Here are 10 crystals that contain silicon. Their electronic permittivity and mean nearest-neighbour distance were calculated with PBEsol in the unnamed plane-wave code.

```
crystal     structure  electronic relative permittivity  mean nearest-neighbour distance (Å)
HfSiO4          P-6m2                               2.3                               1.6982
SiCO4           P-6m2                               2.4                               1.4234
Si3GeN4O2          P1                               3.6                               1.6833
HfSiO4         I4_1md                               4.4                               1.8065
ZnGa2SiN4       I-42m                               5.6                               1.8370
LiGaSiSe4         I-4                               6.2                               2.3412
ZrHf2Si3N8         P1                               6.9                               1.8045
ZnAu2SiS4      Pmn2_1                               8.5                               2.2198
HfSi4C5           I-4                               9.6                               1.9147
MgZnSiGeP4        I-4                              10.4                               2.3127
```

LiGaSiSe4 tops the table in mean nearest-neighbour distance with 2.3412 Å, while SiCO4 sits at the bottom with 1.4234 Å. Where the electronic permittivity is higher, the mean nearest-neighbour distance is mostly larger as well. HfSi4C5 breaks the pattern relative to LiGaSiSe4, with a higher electronic permittivity (9.6 vs 6.2) but a smaller mean nearest-neighbour distance (1.9147 Å vs 2.3412 Å).